# Maximum atomic spin moments of crystals that contain selenium

This table holds calculated maximum atomic spin moments for 8 crystals that contain selenium. The calculations used LDA (VWN) and were run in FLEUR. Structures were taken from an earlier relaxation with rev-vdW-DF2. The mean atomic mass needs no calculation. It is fixed by the formula.

```
crystal    structure  mean atomic mass (u)  max. spin moment of an atom (μB)
MnSeS           P2/m                  55.3                              2.63
Mn2TeSeS2       P2/m                  63.4                              2.69
Mn2TeSe         P4mm                  79.1                              1.49
FeCuTeSe        Pmm2                  81.5                              2.78
VMoSe2S2       P-6m2                  61.5                              0.00
Cr2TeSe         P4mm                  77.6                              0.21
CrSe2           Pa-3                  70.0                              2.28
Mn2TeSeS2         Pm                  63.4                              2.59
```

Of all crystals listed, FeCuTeSe has the largest maximum atomic spin moment (2.78 μB) and VMoSe2S2 the smallest (0.00 μB). No clear link between the mean atomic mass and the maximum atomic spin moment is seen here. Splitting the table, the 4 crystals that contain manganese average 2.35 μB in maximum atomic spin moment. The others average 1.32 μB.